The following table summarizes the minimum optical phonon frequency, maximum zone-centre phonon frequency without LO shift and volume per atom of 7 crystals that contain selenium, as calculated with the unnamed plane-wave code at the r2SCAN level.

| crystal | structure | min. optical phonon at Γ (cm⁻¹) | max. phonon at Γ, no LO shift (cm⁻¹) | volume per atom (Å³) |
|---|---|---|---|---|
| Zn3HgTe2Se2 | P3m1 | 20.94 | 220 | 27.22 |
| In2CuAsSe2 | I-4m2 | 45.68 | 221 | 25.89 |
| Al4CdAs4Se | R3m | 37.25 | 392 | 23.85 |
| Zr2HfTiSe8 | I-42m | −30.74 | 294 | 23.80 |
| Al2CuAsSe2 | I-4m2 | 66.27 | 406 | 22.03 |
| Be3CdSeS3 | R3m | 47.92 | 623 | 17.48 |
| CaPd5Se | P4/mmm | 83.81 | 229 | 17.11 |

A tendency for the minimum optical phonon frequency to be lower in crystals whose volume per atom is larger can be seen in the table. This tendency does not hold for In2CuAsSe2 and Zr2HfTiSe8. Although In2CuAsSe2 has the larger volume per atom of the two (25.89 Å³ against 23.80 Å³), its minimum optical phonon frequency, 45.68 cm⁻¹, is higher than that of Zr2HfTiSe8, −30.74 cm⁻¹. For Al4CdAs4Se and Zr2HfTiSe8, the volume per atom is practically identical, at 23.85 Å³ and 23.80 Å³, whereas the minimum optical phonon frequency differs markedly, at 37.25 cm⁻¹ and −30.74 cm⁻¹.

The phonon frequencies are given in the table, with imaginary frequencies shown as negative values. The appearance of an imaginary frequency indicates that the structure is not stable in this form. These calculations do not reveal whether each of the crystals can be produced. Several of them have so far been described only on paper.